Crystals that contain indium compared by Young's modulus, bulk modulus and longitudinal speed of sound

The table below lists the Young's modulus, bulk modulus and longitudinal speed of sound of 15 crystals that contain indium, all calculated with PET-MAD-S 1.6 in UPET.

| crystal | structure | Young's modulus (GPa) | bulk modulus (GPa) | longitudinal speed of sound (km/s) |
|---|---|---|---|---|
| InAuSn2 | P-3m1 | 38 | 44.74 | 2.71 |
| In4Sb3P | Pmm2 | 58 | 47.17 | 3.74 |
| InSb | R-3m | 67 | 50.60 | 3.50 |
| Ga2In2SbP3 | Pm | 82 | 61.33 | 4.63 |
| AlGaIn3P5 | Cm | 94 | 69.37 | 5.30 |
| In2Ag7Au2Sn | Amm2 | 47 | 77.19 | 3.03 |
| La3Ga2InPt3 | Amm2 | 80 | 79.77 | 3.42 |
| In2Pt | antifluorite | 61 | 88.35 | 3.31 |
| In2PN | Pmc2_1 | 104 | 91.60 | 5.05 |
| InPd5 | R32 | 110 | 151.47 | 4.23 |
| Y3ScGaInN6 | Cm | 142 | 162.81 | 6.15 |
| YSc2InN4 | P4mm | 290 | 168.87 | 7.55 |
| Sc3Al2InN6 | Cm | 209 | 170.02 | 8.00 |
| Sc3GaIn2N6 | P2/m | 282 | 203.99 | 7.48 |
| ZrInN2 | P4/mmm | 291 | 207.43 | 6.80 |

- There is a general tendency in the table for a higher bulk modulus to go along with a higher Young's modulus.
- One exception is In2Ag7Au2Sn. Its bulk modulus of 77.19 GPa is higher than the 50.60 GPa of InSb, but its Young's modulus, at 47 GPa, is lower than that of InSb, at 67 GPa.
- Another case of this kind involves In2Pt and Ga2In2SbP3. With a higher bulk modulus of 88.35 GPa against 61.33 GPa for Ga2In2SbP3, In2Pt might be expected to follow the tendency, yet its Young's modulus of 61 GPa is lower than the 82 GPa found for Ga2In2SbP3.
- No crystal here exceeds ZrInN2 in bulk modulus, which reaches 207.43 GPa, and none falls below InAuSn2, at 44.74 GPa.
- Of the crystals in the table, 6 contain nitrogen. Their mean bulk modulus is 167.45 GPa, against 74.44 GPa for the others.